Table of elastic constant C44, shear modulus and elastic constant C11 for crystals of three elements

The following table covers 9 crystals of three elements. The elastic constant C44, shear modulus and elastic constant C11 given there were calculated in UPET with PET-MAD-S 1.6.

| crystal | structure | C44 (GPa) | shear modulus (GPa) | C11 (GPa) |
|---|---|---|---|---|
| SiSnC2 | I-42d | 181 | 132.14 | 298.04 |
| Si4GeC5 | P3m1 | 147 | 170.19 | 456.02 |
| WMoC | R3m | 89 | 106.20 | 456.15 |
| MoPbO3 | cubic perovskite | 48 | 56.70 | 294.43 |
| Y2BiP3 | P-6m2 | 37 | 41.00 | 126.25 |
| Si6SnPb | R3m | 33 | 37.63 | 125.88 |
| HgAl2Se4 | I-4 | 32 | 21.69 | 55.75 |
| Ta3VS10 | P-4 | 24 | 21.83 | 83.94 |
| BaLaAg4 | F-43m | 18 | 13.97 | 62.69 |

In the table, WMoC has the highest elastic constant C11 and HgAl2Se4 the lowest elastic constant C11, with values of 456.15 GPa and 55.75 GPa respectively. Crystals with a higher shear modulus tend, on the whole, to have a higher elastic constant C11 as well. An exception can be seen in SiSnC2, whose shear modulus (132.14 GPa) is higher than that of WMoC (106.20 GPa), while its elastic constant C11 (298.04 GPa) is lower than that of WMoC (456.15 GPa). Averaged over the 3 crystals that contain carbon, the elastic constant C11 is 403.40 GPa. For the remaining crystals it is 124.82 GPa.